This table gathers calculated change in volume per atom, maximum gap near the Fermi level and distance to the site's neighbours for 8 silicon-doped crystals. The calculations were done in VASP 6.6.1 with PBEsol.

```
crystal,crystal structure,defect,change in volume (%),max. gap near the Fermi level (eV),mean distance to neighbours (Å)
AlN,R3m,"Si-doped, +2.25% biaxial strain in the (111) plane, cell of 32 atoms",-0.56,2.9,1.803
Ga2AsP,P3m1,"Si-doped, cell of 32 atoms",0.44,0.7,2.371
AlIn2AsP2,I-4m2,"Si-doped, cell of 30 atoms",-0.17,0.8,2.543
AlBO3,R-3c,"Si-doped, cell of 40 atoms",2.43,4.2,1.650
P3N5,Imm2,"Si-doped, cell of 32 atoms",0.79,2.5,1.703
Sc3InN4,I4/mmm,"Si-doped, cell of 32 atoms",-2.45,0.5,2.086
Ga3InN4,P3m1,"Si-doped, cell of 32 atoms",-0.73,0.7,1.807
Al3BN4,P-42m,"Si-doped, +2.4% biaxial strain in the (001) plane, cell of 32 atoms",1.38,2.3,1.745
```

On the whole, the change in volume per atom goes up with the maximum gap near the Fermi level: where the maximum gap near the Fermi level is larger, the change in volume per atom tends to be larger too. Si-doped AlN and Si-doped Ga2AsP go against this. Although Si-doped AlN has the larger maximum gap near the Fermi level of the two, 2.9 eV against 0.7 eV, its change in volume per atom is smaller, -0.56 % against 0.44 %. Of the crystals in the table, Si-doped AlBO3 has the largest change in volume per atom, at 2.43 %, and Si-doped Sc3InN4 has the smallest change in volume per atom, at -2.45 %. The 3 crystals that contain indium have a mean change in volume per atom of -1.12 %, the others one of 0.90 %.